For this part of the work we calculated the band gaps of 15 crystals that contain boron, using HSE06@PBE as implemented in GPAW, and the results are collected in the table below. All calculations start from structures that had previously been relaxed with PBEsol. Unlike the other columns, the mean atomic mass was not calculated but taken from the formula of each crystal.

| crystal | structure | band gap (eV) | mean atomic mass (u) |
|---|---|---|---|
| Ga5BAs6 | P31m | 1.078 | 67 |
| AlB2As3 | Imm2 | 1.128 | 46 |
| Al2B3As4P | Cm | 1.040 | 42 |
| Al2In3BN6 | P31m | 1.952 | 41 |
| AlIn2BN4 | Cm | 1.747 | 40 |
| AlGa2BP4 | P3m1 | 1.475 | 38 |
| Al2B3As3P2 | Cm | 0.863 | 37 |
| B2AsN | Cm | 2.821 | 28 |
| Al3Ga2BN6 | P31m | 4.772 | 26 |
| GaB2N3 | Imm2 | 4.186 | 22 |
| B3P2N | Imm2 | 1.471 | 18 |
| Al3B3PN5 | Cm | 1.769 | 18 |
| BPO4 | P1 | 7.658 | 18 |
| AlBN2 | C2 | 4.032 | 16 |
| LiSiBO4 | I-4 | 8.478 | 16 |

As the band gap becomes larger, the mean atomic mass generally becomes lower, though a few crystals may depart from this pattern. The comparison between Al2In3BN6 and B3P2N runs the other way. Although the band gap of Al2In3BN6 is larger, at 1.952 eV against 1.471 eV, its mean atomic mass is higher, at 41 u against 18 u. Another pair that departs from the tendency is AlB2As3 and Al2B3As3P2. Although the band gap of AlB2As3 is larger, at 1.128 eV compared with 0.863 eV, its mean atomic mass is higher, with 46 u against 37 u for Al2B3As3P2. Of all the entries, LiSiBO4 shows the largest band gap, namely 8.478 eV, and Al2B3As3P2 the smallest, namely 0.863 eV. On average, the band gap is 1.386 eV among the 5 crystals that contain arsenic, compared with 3.754 eV among the rest of the table. AlIn2BN4 and Al3B3PN5 have almost the same band gap (1.747 eV and 1.769 eV), yet their mean atomic mass differs clearly, at 40 u and 18 u.